We look at the mean nearest-neighbour distance and surface energy of 10 films with (10-11) faces. The numbers are calculated, not measured. The method is SevenNet-0, and the program is SevenNet.

```
crystal          crystal structure    film  mean nearest-neighbour distance (Å)  surface energy (J/m²)
Bi(10-11)                     R-3m  18.6 Å                                3.100                    0.2
LaAl2Pb2(10-11)              P-3m1   3.6 Å                                2.914                    0.6
CaZn2Sb2(10-11)              P-3m1  10.4 Å                                2.771                    0.3
Ta6Nb(10-11)                   R-3   8.2 Å                                2.753                    2.6
IrTe2(10-11)             CdI2 type   8.6 Å                                2.632                    0.3
CaSi2(10-11)                  R-3m  12.9 Å                                2.621                    0.7
Al3Cu2(10-11)                 R-3m   4.9 Å                                2.482                    1.1
La2O3(10-11)                 P-3m1   8.9 Å                                2.305                    0.8
In2O3(10-11)                  R-3c   4.6 Å                                2.079                    1.0
TiB2(10-11)                 P6/mmm  12.1 Å                                1.927                    2.5
```

Bi(10-11) has the largest mean nearest-neighbour distance here, 3.100 Å. TiB2(10-11) has the smallest, 1.927 Å. The surface energy and the mean nearest-neighbour distance tend to move in opposite directions. A higher surface energy mostly comes with a smaller mean nearest-neighbour distance. An exception appears with Ta6Nb(10-11) and La2O3(10-11). Of the two, Ta6Nb(10-11) has the higher surface energy: 2.6 J/m² versus 0.8 J/m². Its mean nearest-neighbour distance, however, is larger: 2.753 Å versus 2.305 Å.